## Calculated values of minimum direct gap and mean nearest-neighbour distance for crystals that contain selenium

Using SIESTA, we computed the minimum direct gap and mean nearest-neighbour distance of 13 crystals that contain selenium at the AM05 level. The results are listed in the table. The column for the mean atomic mass contains values derived from the chemical formulae, not from the calculations.

| crystal | structure | minimum direct gap (eV) | mean nearest-neighbour distance (Å) | mean atomic mass (u) |
|---|---|---|---|---|
| CaSeO4 | I4_1/a | 2.8 | 1.82 | 30.51 |
| Zn3Be2Se2S3 | R3m | 2.3 | 2.26 | 46.83 |
| Mg3ZnSe4 | P4/mmm | 0.9 | 2.69 | 56.77 |
| Mg3HgSe2S2 | Cmm2 | 1.7 | 2.51 | 61.95 |
| Sc2Se3 | R-3c | 1.2 | 2.67 | 65.37 |
| TiPbSeO2 | P4mm | 1.3 | 2.18 | 73.21 |
| Y2Se3 | R-3c | 2.2 | 2.81 | 82.95 |
| Cd3TeSeS | Cm | 0.6 | 2.61 | 95.98 |
| Cd5Te2SeS2 | I-4m2 | 0.6 | 2.65 | 96.03 |
| AgSbSe2 | P3m1 | 0.5 | 2.62 | 96.89 |
| MgPb2Se2S | Immm | 1.2 | 2.82 | 104.78 |
| ZnCd3Te3Se | R3m | 0.5 | 2.67 | 108.05 |
| CdPb2Se2S | Immm | 1.1 | 2.84 | 119.47 |

Averaged over the 3 crystals that contain tellurium, the minimum direct gap is 0.6 eV, against 1.5 eV for the others. In general, the minimum direct gap decreases as the mean atomic mass increases, so that a higher mean atomic mass mostly goes with a smaller minimum direct gap. Comparing Y2Se3 and Mg3ZnSe4 shows a deviation from this behaviour, since Y2Se3 combines a higher mean atomic mass (82.95 u against 56.77 u) with a minimum direct gap that is larger (2.2 eV against 0.9 eV). A similar inversion also appears for MgPb2Se2S relative to Cd3TeSeS: its mean atomic mass is higher (104.78 u against 95.98 u), while its minimum direct gap of 1.2 eV is larger than the value of 0.6 eV obtained for Cd3TeSeS.